Computed band gap, effective electron mass, density and mean nearest-neighbour distance for a set of crystals that contain oxygen

The table below lists the band gap, effective electron mass, density and mean nearest-neighbour distance of 14 crystals that contain oxygen. All values were calculated with MS0 in VASP 6.6.1. It should be kept in mind that some of these crystals exist only on paper. Calculations like these cannot show whether they can be made.

| crystal | structure | band gap (eV) | electron mass (mₑ) | density (g/cm³) | mean nearest-neighbour distance (Å) |
|---|---|---|---|---|---|
| Ba2SiGeO6 | Fm-3m | 0.4 | 0.1 | 6.8 | 2.058 |
| BaTaNO2 | P4mm | 1.9 | 0.5 | 8.4 | 2.116 |
| SrTaNO2 | P4mm | 1.9 | 0.5 | 7.6 | 2.076 |
| KTaO3 | cubic perovskite | 2.4 | 0.4 | 7.0 | 2.164 |
| Ti2N2O | Cmc2_1 | 2.5 | 1.0 | 2.8 | 1.852 |
| Ca2SiGeO6 | Fm-3m | 2.7 | 0.3 | 4.7 | 1.956 |
| K2TaNbO6 | R3m | 2.9 | 0.7 | 5.7 | 2.069 |
| KNbO3 | R3m | 3.0 | 1.0 | 4.5 | 2.049 |
| Mg3Zn2O5 | R-3m | 3.4 | 0.3 | 5.0 | 2.106 |
| ScGaO3 | R-3c | 4.3 | 1.4 | 5.2 | 1.979 |
| LuGaO3 | R-3c | 4.3 | 0.4 | 9.0 | 2.002 |
| LiScO2 | P6_3/mmc | 4.4 | 0.6 | 2.8 | 1.840 |
| MgHfO3 | R-3 | 5.6 | 2.1 | 7.3 | 2.022 |
| SiO2 | P2_1 | 6.2 | 0.6 | 2.2 | 1.605 |

The density and the mean nearest-neighbour distance mostly move in the same direction. A crystal with a higher density usually also has a larger mean nearest-neighbour distance. Compare LuGaO3 and Mg3Zn2O5: the density is higher for LuGaO3 (9.0 g/cm³ as opposed to 5.0 g/cm³), yet the mean nearest-neighbour distance of LuGaO3 is smaller, at 2.002 Å against 2.106 Å. The largest mean nearest-neighbour distance in the table belongs to KTaO3 (2.164 Å), and the smallest belongs to SiO2 (1.605 Å).